For 18 crystals that contain lithium, density of states near the Fermi level and Fermi velocity were calculated with PBE in Elk 10.4.9 and are given in the table. The structures used here came from an earlier relaxation with PBEsol. Mean atomic masses were taken from the formulas and were not a result of the calculations.

| crystal | structure | DOS within 0.2 eV of the Fermi level (states/eV per atom) | mean Fermi velocity (×10⁵ m/s) | mean atomic mass (u) |
|---|---|---|---|---|
| Ca2LiTl | Heusler | 0.5 | 3.510 | 72.9 |
| LiSbS2 | Pmmm | 0.4 | 5.093 | 48.2 |
| Li3Pt | Fm-3m | 0.3 | 6.463 | 54.0 |
| Li3Al | I4/mmm | 0.4 | 6.966 | 12.0 |
| Li3Zn | Fm-3m | 0.5 | 7.465 | 21.5 |
| Li3Ag | Fm-3m | 0.4 | 7.529 | 32.2 |
| Li3Hg | Fm-3m | 0.4 | 7.886 | 55.4 |
| LiAl2Rh | Heusler | 0.4 | 8.142 | 41.0 |
| Li2GaPd | F-43m | 0.4 | 8.563 | 47.5 |
| LiPt | WC type | 0.3 | 8.640 | 101.0 |
| Li2AuGe | F-43m | 0.3 | 9.765 | 70.9 |
| LiIn2Pd | Heusler | 0.3 | 10.576 | 85.8 |
| LiGa2Pd | Heusler | 0.2 | 10.726 | 63.2 |
| LiAl2Pd | Heusler | 0.2 | 10.746 | 41.8 |
| LiGa2Pt | Heusler | 0.2 | 10.768 | 85.4 |
| LiIn2Pt | Heusler | 0.2 | 10.950 | 107.9 |
| LiCdAg2 | Heusler | 0.3 | 12.110 | 83.8 |
| LiPb | CsCl type | 0.3 | 13.996 | 107.1 |

In most pairs of crystals, the one with the higher density of states near the Fermi level had the lower Fermi velocity. The comparison of Li2GaPd with Li3Pt ran the other way. With 0.4 states/eV per atom against 0.3 states/eV per atom, Li2GaPd had the higher density of states near the Fermi level, yet its Fermi velocity of 8.563 ×10⁵ m/s was higher than the 6.463 ×10⁵ m/s of Li3Pt. The series LiAl2Pd 10.746 ×10⁵ m/s, LiGa2Pd 10.726 ×10⁵ m/s, LiIn2Pd 10.576 ×10⁵ m/s replaced one element by the next in its group, and each step lowered the Fermi velocity.